Crystals of space group P2_13: mean nearest-neighbour distance and density

We calculated mean nearest-neighbour distance and density for 6 crystals of space group P2_13. The runs used rev-vdW-DF2 in VASP. Results are in the table. Unlike the other columns, mean atomic mass is not a calculated value. It is set by the formula.

```
crystal  mean atomic mass (u)  mean nearest-neighbour distance (Å)  density (g/cm³)
MnSi                    41.51                                2.275              6.0
CoGe                    65.78                                2.380              8.8
CO                      14.00                                1.142              1.1
MnGe                    63.78                                2.414              8.0
MnSn                    86.82                                2.643              8.6
MnPb                   131.07                                2.831             10.9
```

Sorting by mean atomic mass roughly sorts by mean nearest-neighbour distance too. A higher mean atomic mass mostly means a larger mean nearest-neighbour distance. The trend fails for CoGe and MnGe. Of the two, CoGe has the higher mean atomic mass, at 65.78 u against 63.78 u. Yet its mean nearest-neighbour distance of 2.380 Å is smaller than the 2.414 Å of MnGe. The mean nearest-neighbour distance increases step by step down the group: MnSi 2.275 Å, MnGe 2.414 Å, MnSn 2.643 Å, MnPb 2.831 Å.